Crystals of two elements, calculated density of states near the Fermi level, density, net spin moment per atom and mean nearest-neighbour distance

For 6 crystals of two elements, density of states near the Fermi level, density, net spin moment per atom and mean nearest-neighbour distance were calculated with AM05, using SIESTA.

| crystal | DOS within 0.2 eV of the Fermi level (states/eV per atom) | density (g/cm³) | net moment per atom (μB) | mean nearest-neighbour distance (Å) |
|---|---|---|---|---|
| NiPt (R-3m) | 1.556 | 16.3 | 0.470 | 2.6032 |
| Fe3Pt (Cu3Au type) | 1.139 | 12.2 | 1.994 | 2.5916 |
| VFe (CsCl type) | 1.347 | 7.7 | 0.373 | 2.4602 |
| MgMn (CsCl type) | 0.814 | 4.0 | 1.698 | 2.7676 |
| CoSi (CsCl type) | 0.937 | 6.9 | 0.202 | 2.3824 |
| CoMo (CsCl type) | 1.792 | 9.9 | 0.924 | 2.5630 |

A larger net spin moment per atom is mostly found in crystals whose mean nearest-neighbour distance is larger. NiPt does not fit this trend. Its mean nearest-neighbour distance is larger than that of Fe3Pt (2.6032 Å against 2.5916 Å), yet its net spin moment per atom is smaller (0.470 μB against 1.994 μB). Mean nearest-neighbour distance ranges from 2.3824 Å for CoSi to 2.7676 Å for MgMn.